### The distance to the site's neighbours and change in volume per atom of point defects in crystals that contain iridium, as calculated

For 10 point defects in crystals that contain iridium, I calculated the distance to the site's neighbours and change in volume per atom with PET-OMAD-S in UPET, and the results are in the table below.

```json
[
  {"crystal": "ScIr2", "crystal structure": "cubic Laves", "defect": "Mg-doped, cell of 24 atoms", "mean distance to neighbours (Å)": 3.061, "change in volume (%)": -0.2},
  {"crystal": "Co3IrSi4", "crystal structure": "R3", "defect": "Pt-doped, cell of 32 atoms", "mean distance to neighbours (Å)": 2.606, "change in volume (%)": 0.3},
  {"crystal": "LaIr2As2", "crystal structure": "P4/nmm", "defect": "Ga-doped, cell of 30 atoms", "mean distance to neighbours (Å)": 2.560, "change in volume (%)": 0.2},
  {"crystal": "LiGa2Ir", "crystal structure": "Heusler", "defect": "Ge-doped, cell of 32 atoms", "mean distance to neighbours (Å)": 2.589, "change in volume (%)": 0.1},
  {"crystal": "Ir2P", "crystal structure": "antifluorite", "defect": "As-doped, cell of 24 atoms", "mean distance to neighbours (Å)": 2.458, "change in volume (%)": 1.3},
  {"crystal": "Sc4Ir7Si6", "crystal structure": "Im-3m", "defect": "Mg-doped, cell of 34 atoms", "mean distance to neighbours (Å)": 2.826, "change in volume (%)": -0.3},
  {"crystal": "Al4CuIr", "crystal structure": "I422", "defect": "Ni-doped, cell of 24 atoms", "mean distance to neighbours (Å)": 2.506, "change in volume (%)": -0.3},
  {"crystal": "YIr2", "crystal structure": "cubic Laves", "defect": "25% Zr", "mean distance to neighbours (Å)": 3.103, "change in volume (%)": -1.5},
  {"crystal": "IrWO4", "crystal structure": "Cmmm", "defect": "Ta-doped, cell of 24 atoms", "mean distance to neighbours (Å)": 2.000, "change in volume (%)": 0.6},
  {"crystal": "V3Ir", "crystal structure": "Pm-3n", "defect": "12.5% Pt", "mean distance to neighbours (Å)": 2.660, "change in volume (%)": 0.2}
]
```

On the whole, the distance to the site's neighbours falls as the change in volume per atom rises in this table. V3Ir with 12.5% Pt doesn't follow this. Its change in volume per atom is larger than that of Ni-doped Al4CuIr (0.2 % against -0.3 %), yet its distance to the site's neighbours, 2.660 Å, is larger than the 2.506 Å of Ni-doped Al4CuIr. As-doped Ir2P has the largest change in volume per atom in the table, at 1.3 %, and YIr2 with 25% Zr the smallest, at -1.5 %.